**Worked example: the volume per atom, density and maximum atomic spin moment of crystals of space group Fd-3m**

For 6 crystals of space group Fd-3m, the volume per atom, density and maximum atomic spin moment were computed with PBEsol. The program used was the unnamed code. The table summarises the results.

```
crystal,volume per atom (Å³),density (g/cm³),max. spin moment of an atom (μB)
Gd2Ti2O7,11.8,6.7,6.745
NiPd,12.7,10.8,0.843
Cu3O4,9.8,6.1,0.504
Fe3N4,8.6,6.2,1.373
Co,11.0,8.9,1.822
Mn3O4,9.9,5.5,3.498
```

Among these crystals, the density is highest for NiPd and lowest for Mn3O4, with values of 10.8 g/cm³ and 5.5 g/cm³ respectively. Broadly speaking, the volume per atom increases with the density in this set, so that a higher density generally means a larger volume per atom.

The trend does not hold for Fe3N4 and Mn3O4. Although the density of Fe3N4 is higher (6.2 g/cm³ compared with 5.5 g/cm³), its volume per atom of 8.6 Å³ is smaller than the 9.9 Å³ of Mn3O4. To compute a density, we divide the mean atomic mass by the volume per atom. If the mass is given in u and the volume in Å³, a factor of 1.6605 converts the quotient into g/cm³.